### Computed density and volume per atom for a set of elemental crystals

Each row gives the density and volume per atom of one of 16 elemental crystals, as calculated with PBE in GPAW.

```
crystal        density (g/cm³)  volume per atom (Å³)
C (R-3)                    3.5                  5.63
Be (bcc)                   1.9                  7.93
Co (hcp)                   9.0                 10.90
Ni (bcc)                   8.9                 10.99
Cu (Fd-3m)                 8.2                 12.84
Zn (hcp)                   7.2                 15.04
Pt (P6_3/mmc)             20.7                 15.66
Pt (bcc)                  20.5                 15.79
W (I4/mmm)                18.5                 16.48
Ga (I-43d)                 6.1                 18.93
Ga (bcc)                   6.0                 19.22
Mg (Cmcm)                  1.8                 22.82
Se (C2/m)                  5.7                 23.09
Se (Pbam)                  5.2                 25.40
Te (C2/m)                  6.5                 32.66
Bi (C2/m)                 10.2                 34.03
```

Here volume per atom and density vary without a clear connection. Rule: density = mean atomic mass / volume per atom. For u and Å³, the factor 1.6605 converts the result to g/cm³. The largest volume per atom in the table belongs to Bi (34.03 Å³), the smallest to C (5.63 Å³).